Below are 10 crystals of four elements. For each one, the table gives volume per atom and effective hole mass. The values come from PBE calculations in GPAW 26.7.0.

```
crystal	structure	volume per atom (Å³)	hole mass (mₑ)
Na2NbPS6	R3	25.970	1.66
ScPb2BiO6	Imm2	15.076	0.95
BiSbP2O10	P-1	13.634	2.61
ZnSnTeSe	P3m1	33.934	0.48
AlGa3AsP3	R3m	21.850	0.20
BaSrHf2O6	Cmmm	14.598	1.26
K2Au2I3Br3	Fmm2	40.214	0.18
MgPbSeS	Pmm2	31.127	0.33
SrCaPt3O8	R3m	14.134	2.75
Mg4SiGe3N8	P1	11.818	1.81
```

As a rule, a larger effective hole mass comes with a smaller volume per atom. The rule is not strict. Compare Na2NbPS6 with ScPb2BiO6. Na2NbPS6 has the larger effective hole mass: 1.66 mₑ against 0.95 mₑ. Its volume per atom is larger, though: 25.970 Å³ against 15.076 Å³. A further exception is ZnSnTeSe compared with AlGa3AsP3. ZnSnTeSe has a larger effective hole mass (0.48 mₑ vs. 0.20 mₑ), but its volume per atom is larger (33.934 Å³ vs. 21.850 Å³). Consider the 4 crystals that contain oxygen. On average their volume per atom is 14.361 Å³. The remaining crystals average 27.485 Å³.

Keep in mind that PBE usually overestimates volumes a little. The densities are therefore a little low.